# Table of density and lattice parameter a for crystals of space group P4/mmm that contain selenium

The following table gives density and lattice parameter a for 6 crystals of space group P4/mmm that contain selenium, as calculated by the unnamed code at the HSE06 level. The column for mean atomic mass is computed from the formula alone.

```
crystal  density (g/cm³)  mean atomic mass (u)  a (Å)
CdGeSe2             6.32                 85.75  4.000
In2SeS              5.95                 85.17  4.060
CdSnSe2             6.47                 97.27  4.134
AlInSe2             5.47                 74.94  4.017
CdPbSe2             7.54                119.39  4.208
Pb2TeSe             8.02                155.24  4.497
```

- A larger lattice parameter a mostly goes with a higher mean atomic mass.
- In2SeS and CdGeSe2 do not follow this tendency. The lattice parameter a of In2SeS is larger (4.060 Å vs. 4.000 Å), yet its mean atomic mass is lower than that of CdGeSe2 (85.17 u vs. 85.75 u).
- For CdGeSe2 4.000 Å, CdSnSe2 4.134 Å, CdPbSe2 4.208 Å, where only one element changes down its group, each step raises lattice parameter a.
- Lattice parameter a: maximum 4.497 Å for Pb2TeSe, minimum 4.000 Å for CdGeSe2.